### Maximum gap near the Fermi level and distance to the site's neighbours of point defects in crystals that contain iron

The table below lists the maximum gap near the Fermi level and distance to the site's neighbours of 6 point defects in crystals that contain iron, all calculated with r2SCAN in the unnamed code.

```json
[
  {"crystal": "LiLa2FeO6", "crystal structure": "R-3", "defect": "Ba-doped, cell of 40 atoms", "max. gap near the Fermi level (eV)": 1.2, "mean distance to neighbours (Å)": 2.7487},
  {"crystal": "FePI", "crystal structure": "Pmn2_1", "defect": "Sb-doped, cell of 24 atoms", "max. gap near the Fermi level (eV)": 0.6, "mean distance to neighbours (Å)": 2.5108},
  {"crystal": "KFeSe2", "crystal structure": "C2/c", "defect": "Ni-doped, cell of 32 atoms", "max. gap near the Fermi level (eV)": 0.6, "mean distance to neighbours (Å)": 2.3203},
  {"crystal": "BiFeO3", "crystal structure": "R3c", "defect": "Na-doped, cell of 40 atoms", "max. gap near the Fermi level (eV)": 0.7, "mean distance to neighbours (Å)": 2.2310},
  {"crystal": "CrFeO3", "crystal structure": "R-3", "defect": "Ni-doped, cell of 40 atoms", "max. gap near the Fermi level (eV)": 0.8, "mean distance to neighbours (Å)": 1.9876},
  {"crystal": "CaFe2Si4O12", "crystal structure": "C2", "defect": "N-doped, cell of 38 atoms", "max. gap near the Fermi level (eV)": 1.1, "mean distance to neighbours (Å)": 1.7239}
]
```

We looked for a trend between the maximum gap near the Fermi level and the distance to the site's neighbours here and found none worth stating. Among these crystals, N-doped CaFe2Si4O12 has the smallest distance to the site's neighbours, 1.7239 Å, while Ba-doped LiLa2FeO6 has the largest distance to the site's neighbours, 2.7487 Å.